The table below lists the volume per atom, maximum zone-centre phonon frequency without LO shift and minimum optical phonon frequency of 7 crystals that contain palladium, calculated with PBE in VASP.

| crystal | volume per atom (Å³) | max. phonon at Γ, no LO shift (cm⁻¹) | min. optical phonon at Γ (cm⁻¹) |
|---|---|---|---|
| Cs2PdCl4 (P4/mmm) | 39.232 | 303.70 | 46.65 |
| CuPdSn (I4/mmm) | 17.190 | 191.66 | 73.28 |
| MgPd3 (Cu3Au type) | 15.608 | 246.49 | 129.38 |
| PdPtSi2 (Pmn2_1) | 15.212 | 386.91 | 53.94 |
| LiPdClO6 (P312) | 10.816 | 688.27 | 108.48 |
| TiPdSi2 (Pmc2_1) | 14.912 | 411.25 | 85.80 |
| LaPd3Se4 (Pm-3n) | 22.561 | 224.32 | -28.61 |

The volume per atom ranges from 10.816 Å³ for LiPdClO6 to 39.232 Å³ for Cs2PdCl4. As a rule, the crystals whose volume per atom is larger are those whose maximum zone-centre phonon frequency without LO shift is lower. The tendency is not without exceptions. The tendency does not hold for Cs2PdCl4 and CuPdSn: with 39.232 Å³ the volume per atom of Cs2PdCl4 is larger than the 17.190 Å³ of CuPdSn, while the maximum zone-centre phonon frequency without LO shift of Cs2PdCl4, 303.70 cm⁻¹, is higher than that of CuPdSn, 191.66 cm⁻¹.

Calculations with PBE commonly produce slightly enlarged volumes and, as a consequence, slightly low densities. Negative entries in the phonon frequency table represent imaginary frequencies. Their presence means the structure is not stable in the form considered.